The table lists bulk modulus, elastic constant C33 and elastic constant C11 for 13 crystals of space group P-3m1. We compute every value with MACE-MPA-0, running MACE 0.3.16.

```
crystal	bulk modulus (GPa)	C33 (GPa)	C11 (GPa)
Hf2TaC2N	302	511	577.39
Zr3C2N	264	488	508.36
Hf5NbN6	281	411	436.60
YSc2N3	187	392	379.64
ZrMoN2	274	501	376.28
Hf8Al2C3N3	189	303	361.07
Ta3Nb3P4C2	171	181	312.96
Co2NiCu3	156	289	281.15
CoCu	159	284	261.45
CoCu5	137	247	236.67
Ti4In2NO	137	269	215.05
Mg3Te2Se	48	90	82.68
MgCu2SiSe4	45	179	49.88
```

When the elastic constant C11 goes up, the bulk modulus mostly goes up with it. Zr3C2N breaks this: its elastic constant C11 is 508.36 GPa against 436.60 GPa for Hf5NbN6, so it has the higher elastic constant C11, yet its bulk modulus of 264 GPa is lower than the 281 GPa of Hf5NbN6. The 7 crystals that contain nitrogen have a mean elastic constant C11 of 407.77 GPa, and the others have one of 204.13 GPa. If we scan the elastic constant C11 column, Hf2TaC2N comes out on top and MgCu2SiSe4 ends up at the bottom.